### Results for crystals of space group P6_3mc, formation energy and mean nearest-neighbour distance

For 11 crystals of space group P6_3mc, I calculated formation energy and mean nearest-neighbour distance with SevenNet-l3i5 in SevenNet 0.13.0, and the table collects them. The column for mean atomic mass doesn't depend on the calculations at all, only on the formula.

```
crystal   mean atomic mass (u)  formation energy (eV/atom)  mean nearest-neighbour distance (Å)
TaSiC2                      58                     −0.0155                               1.9520
SnC                         65                      0.7458                               2.1972
MgCd2Se3                    81                     −0.8261                               2.6493
ScAuGe                     105                     −0.7308                               2.7013
ZnS                         49                     −0.8142                               2.3599
CuS                         48                     −0.1867                               2.2507
Hg2SeS                     128                     −0.1675                               2.6301
NbGaC2                      47                      0.2900                               2.0446
VGaC2                       36                      0.3660                               1.9228
SiGeO4                      27                     −2.1406                               1.6340
CrN                         33                     −0.5797                               1.9979
```

In general, a larger mean nearest-neighbour distance comes with a higher mean atomic mass in this table. ZnS goes against this: its mean nearest-neighbour distance is larger than that of SnC (2.3599 Å against 2.1972 Å), yet its mean atomic mass is lower, 49 u against 65 u. ScAuGe has the largest mean nearest-neighbour distance here (2.7013 Å), and SiGeO4 the smallest (1.6340 Å). With mean nearest-neighbour distance values of 2.6493 Å and 2.6301 Å, MgCd2Se3 and Hg2SeS are nearly matched, whereas their mean atomic mass comes out at 81 u and 128 u.